For this numerical experiment the work function and density of states near the Fermi level of 6 films that contain carbon were calculated with PBEsol, using SIESTA, and the results are collected in the following table. All calculations start from crystal structures that had been relaxed beforehand with LDA.

| crystal | crystal structure | film | work function (eV) | DOS within 0.2 eV of the Fermi level (states/eV per atom) |
|---|---|---|---|---|
| Si2Ge2SnC(100) | Imm2 | 5.6 Å | 4.776 | 0.30 |
| NbSiC2(10-10) | P6_3mc | 8.3 Å | 4.632 | 0.33 |
| SiGe2C(11-20) | R3m | 7.1 Å | 4.386 | 0.23 |
| WMo2C3(11-20) | P-6m2 | 8.6 Å | 4.239 | 0.41 |
| LuNi2B2C(100) | I4/mmm | 6.8 Å | 4.081 | 0.48 |
| Ti2CN(11-20) | R-3m | 4.5 Å | 3.537 | 0.39 |

On the whole, the work function is smaller where the density of states near the Fermi level is higher, even if not every pair of crystals follows this pattern. One pair that departs from this trend is Si2Ge2SnC(100) and SiGe2C(11-20). Although the density of states near the Fermi level of Si2Ge2SnC(100) is higher (0.30 states/eV per atom compared with 0.23 states/eV per atom), its work function of 4.776 eV is larger than the 4.386 eV found for SiGe2C(11-20). The mean work function amounts to 4.598 eV among the 3 crystals that contain silicon and to 3.952 eV among the remaining ones.